**Computed longitudinal speed of sound, elastic constant C12, elastic constant C44 and elastic constant C11 across crystals that contain tantalum**

Each of the 17 crystals that contain tantalum in the table was calculated with PET-OMat-S in UPET, and the rows give the resulting longitudinal speed of sound, elastic constant C12, elastic constant C44 and elastic constant C11.

| crystal | structure | longitudinal speed of sound (km/s) | C12 (GPa) | C44 (GPa) | C11 (GPa) |
|---|---|---|---|---|---|
| TaV2N3 | P-6m2 | 8.27 | 167.5 | 201 | 648.28 |
| TiTaNbC3 | I4mm | 7.59 | 203.6 | 149 | 514.62 |
| Hf2TaWN2 | P4mm | 4.56 | 162.5 | 65 | 361.36 |
| TaGa3 | I4/mmm | 4.76 | 121.0 | 67 | 218.57 |
| Ta2CuRu | P4mm | 4.66 | 193.6 | 103 | 259.79 |
| TaP | I4_1md | 5.72 | 164.8 | 117 | 345.20 |
| TaNbWSi6 | I4mm | 6.68 | 158.4 | 163 | 278.46 |
| Ta2Pt | I4/mcm | 4.53 | 199.0 | 97 | 355.25 |
| ScTaO4 | I4_1md | 6.89 | 19.4 | 93 | 404.63 |
| ZrTa2N3 | P-3m1 | 5.70 | 221.2 | 159 | 400.19 |
| TiTa2Mo3 | P4/mmm | 4.50 | 150.7 | 12 | 293.97 |
| Ti2Ta2NiRu5 | P4mm | 5.45 | 170.7 | 85 | 321.25 |
| TaW2CN2 | P3m1 | 6.31 | 208.1 | 160 | 627.65 |
| TaV2SiC2 | P3m1 | 7.01 | 122.1 | 171 | 368.01 |
| TaSe4 | P4/mcc | 3.50 | 35.0 | 27 | 90.83 |
| Ta6Si2Ge | P-62m | 4.82 | 140.9 | 104 | 313.74 |
| Zr2TaN3 | P-3m1 | 6.59 | 175.6 | 165 | 411.20 |

The longitudinal speed of sound spans from 3.50 km/s for TaSe4 to 8.27 km/s for TaV2N3. In most pairs of crystals, the one with the higher elastic constant C44 also has the higher longitudinal speed of sound.

The tendency does not hold for ZrTa2N3 compared with ScTaO4. With 159 GPa its elastic constant C44 is higher than the 93 GPa of ScTaO4, while its longitudinal speed of sound of 5.70 km/s is lower than 6.89 km/s. The 3 crystals that contain carbon have a mean longitudinal speed of sound of 6.97 km/s, the others one of 5.47 km/s.